Films with (11-20) faces: calculated ionisation energy, electron affinity and surface energy

Listed are 9 films with (11-20) faces with their ionisation energy, electron affinity and surface energy, as calculated by r2SCAN in the unnamed code.

```
crystal,crystal structure,film,ionisation energy (eV),electron affinity (eV),surface energy (J/m²)
Li2TaNbO6(11-20),R-3,5.2 Å,7.192,3.3,1.004
MgSiO3(11-20),R-3,9.4 Å,6.961,2.6,1.574
ScAlMgO4(11-20),R3m,6.5 Å,6.049,1.7,1.388
KSrCO3F(11-20),P-6m2,13.1 Å,5.736,1.5,0.514
GaAlAs2(11-20),P3m1,8.0 Å,5.618,3.8,0.701
CdHgTeS(11-20),R3m,8.7 Å,5.615,4.3,0.161
RbSrCO3F(11-20),P-6m2,7.9 Å,5.490,1.3,0.520
YScInN3(11-20),P3m1,6.7 Å,3.876,2.7,2.078
SrZrO2(11-20),R3m,5.4 Å,2.702,2.5,0.525
```

For the crystals listed, the surface energy shows no clear dependence on the ionisation energy. Among the 3 crystals that contain strontium, the surface energy averages 0.520 J/m², against 1.151 J/m² among the others.